Shear modulus, Poisson's ratio and volume per atom of crystals of four elements

The table below lists the shear modulus, Poisson's ratio and volume per atom of 17 crystals of four elements, all calculated with PBE in VASP.

| crystal | structure | shear modulus (GPa) | Poisson's ratio | volume per atom (Å³) |
|---|---|---|---|---|
| CaCdSeS | Pmm2 | 8.48 | 0.40 | 30.64 |
| TiAlWMo | F-43m | 40.83 | 0.40 | 15.74 |
| MgTi2GeO6 | R3 | 38.66 | 0.38 | 11.27 |
| Mg2Cd2Te3Se | R3m | 13.12 | 0.34 | 33.58 |
| LuGaIn2O6 | P-6m2 | 54.39 | 0.34 | 13.20 |
| Zn3CdSe2S2 | P3m1 | 24.44 | 0.31 | 23.28 |
| Mg6Te3Se2S | P-62m | 23.25 | 0.31 | 23.28 |
| Ca2ScTaO6 | Pmm2 | 48.22 | 0.30 | 13.54 |
| K2Na2PBr | P4mm | 7.38 | 0.29 | 31.68 |
| HfGeSn2O8 | Immm | 90.68 | 0.29 | 11.97 |
| Zr4Co4Bi3Sb | P-43m | 66.35 | 0.27 | 19.78 |
| YScIn2N4 | Pmm2 | 89.75 | 0.27 | 13.11 |
| AlGa2In2P5 | R3m | 39.92 | 0.26 | 23.02 |
| BeCdSn2P4 | I-4 | 37.76 | 0.26 | 22.97 |
| AlGa3Sb2P2 | Amm2 | 36.79 | 0.24 | 25.15 |
| Ru2Sb2TeS | P2_1 | 75.03 | 0.24 | 20.79 |
| Li2TaNbO6 | P4/m | 99.21 | 0.22 | 11.57 |

If the crystals are compared in pairs, the one with the larger volume per atom mostly has the lower shear modulus. Ru2Sb2TeS and MgTi2GeO6 go against this trend. Ru2Sb2TeS has the larger volume per atom of the two (20.79 Å³ against 11.27 Å³), yet its shear modulus, 75.03 GPa, is higher than that of MgTi2GeO6, 38.66 GPa.

Averaged over the 4 crystals that contain selenium, the shear modulus is 17.32 GPa. For the remaining crystals the mean is 55.77 GPa. Of the crystals listed, Li2TaNbO6 has the highest shear modulus, 99.21 GPa, and K2Na2PBr the lowest, 7.38 GPa.